# Mean nearest-neighbour distance, formation energy, minimum optical phonon frequency and maximum zone-centre phonon frequency without LO shift of crystals that contain lanthanum

The table lists mean nearest-neighbour distance, formation energy, minimum optical phonon frequency and maximum zone-centre phonon frequency without LO shift for 14 crystals that contain lanthanum, calculated with MACE-MPA-0+D3(BJ) in MACE.

| crystal | mean nearest-neighbour distance (Å) | formation energy (eV/atom) | min. optical phonon at Γ (cm⁻¹) | max. phonon at Γ, no LO shift (cm⁻¹) |
|---|---|---|---|---|
| CsLaTe2 (R-3m) | 3.3792 | −1.480 | 50.9 | 136 |
| LaYS3 (P3m1) | 2.7756 | −2.195 | 74.2 | 286 |
| LaAlTe3 (P3m1) | 2.8145 | −0.818 | 31.3 | 358 |
| LaLuY2O6 (Pm) | 2.2595 | −3.740 | 76.9 | 567 |
| La2LuYO6 (P3m1) | 2.2980 | −3.696 | 55.7 | 578 |
| La2CdSnO6 (P2_1/c) | 2.1570 | −2.660 | 61.2 | 606 |
| LaAlAu2O4 (C2/m) | 2.0221 | −2.016 | 55.0 | 640 |
| LaZrNO2 (Imma) | 2.1729 | −2.905 | −43.4 | 753 |
| La2Hf3Ag2O10 (I4/mmm) | 2.0972 | −3.026 | −110.4 | 756 |
| KLaHf2O6 (P4/mmm) | 2.2083 | −3.536 | −56.9 | 787 |
| La2ZnPbO6 (P4/mmm) | 2.1631 | −2.223 | −202.2 | 797 |
| NaLaHf2O6 (P4/mmm) | 2.1992 | −3.487 | −66.1 | 808 |
| LaYAl2O6 (P-3m1) | 1.9496 | −3.365 | 99.2 | 851 |
| SrLaTaZnO6 (F-43m) | 2.1510 | −2.964 | −235.9 | 854 |

CsLaTe2 has the largest mean nearest-neighbour distance in the table, 3.3792 Å, and LaYAl2O6 the smallest, 1.9496 Å. Crystals with a higher maximum zone-centre phonon frequency without LO shift mostly have a smaller mean nearest-neighbour distance. An exception: NaLaHf2O6 has a higher maximum zone-centre phonon frequency without LO shift than LaAlAu2O4 (808 cm⁻¹ against 640 cm⁻¹), while its mean nearest-neighbour distance is larger (2.1992 Å against 2.0221 Å). A negative frequency in the table marks an imaginary mode. Such a mode means the structure is unstable as given.